We calculated the lattice parameter c, density and mean nearest-neighbour distance of 12 crystals of space group Cc that contain nitrogen with MACE-MPA-0. The calculations used MACE 0.3.16. The table gives the results. Unlike the other columns, the mean atomic mass needs no calculation. The formula gives it.

\begin{tabular}{lrrrr}
\hline
crystal & c (Å) & density (g/cm³) & mean atomic mass (u) & mean nearest-neighbour distance (Å) \\
\hline
TiGeN2O & 5.2978 & 3.4 & 33 & 1.8161 \\
Si3GeSn2N8 & 6.0149 & 4.6 & 36 & 1.7915 \\
ZrSiN2O & 5.4067 & 3.5 & 33 & 1.7383 \\
Hf2N2O & 5.8384 & 10.6 & 80 & 2.0571 \\
Si3Ge3N8 & 5.8313 & 4.2 & 30 & 1.7655 \\
ZnInSiN3 & 5.2152 & 5.7 & 42 & 1.8628 \\
TiSiN2O & 5.2013 & 2.8 & 24 & 1.7193 \\
HfGeN2O & 5.4152 & 5.7 & 59 & 1.8482 \\
HfSiN2O & 5.3891 & 5.5 & 50 & 1.7317 \\
ZrSi2N4 & 5.7274 & 4.4 & 29 & 1.7693 \\
Na3WN3 & 6.4041 & 4.4 & 42 & 2.1068 \\
SiC2N4 & 4.8354 & 3.3 & 15 & 1.4523 \\
\hline
\end{tabular}

The mean nearest-neighbour distance is largest for Na3WN3, at 2.1068 Å, and smallest for SiC2N4, at 1.4523 Å. In most cases, a higher mean atomic mass goes with a larger mean nearest-neighbour distance. An exception is HfSiN2O. Its mean atomic mass of 50 u is higher than the 33 u of TiGeN2O. Its mean nearest-neighbour distance of 1.7317 Å is smaller than the 1.8161 Å of TiGeN2O. Consider TiSiN2O 1.7193 Å, ZrSiN2O 1.7383 Å, HfSiN2O 1.7317 Å. Here one element is replaced by the next one down its group. The mean nearest-neighbour distance rises at some steps and falls at others.